## Crystals of three elements and their densities of states near the Fermi level

The table below covers 7 crystals of three elements. The densities of states near the Fermi level in it were calculated with PBEsol+SOC, using the unnamed plane-wave code. One thing to keep in mind: the structures were relaxed beforehand with a different method, r2SCAN. Keep in mind that the mean atomic mass comes from the formula, not from the calculations.

```
crystal	structure	mean atomic mass (u)	DOS within 0.2 eV of the Fermi level (states/eV per atom)
W2SiC	R-3m	101.94	0.50
V2Ir3Ru3	R-3m	122.72	0.79
AlPt2Mo	Pmm2	128.27	0.57
TaW2C	R-3m	140.16	0.61
NbPt2Mo	Pmm2	144.75	0.54
TaPt2Mo	Pmm2	166.77	0.50
Pt2WMo	Pmm2	167.49	0.71
```

For mean atomic mass and density of states near the Fermi level, there's no clear pattern across the table. So two crystals can match in mean atomic mass and still differ in density of states near the Fermi level: TaPt2Mo and Pt2WMo have 166.77 u and 167.49 u, but 0.50 states/eV per atom and 0.71 states/eV per atom.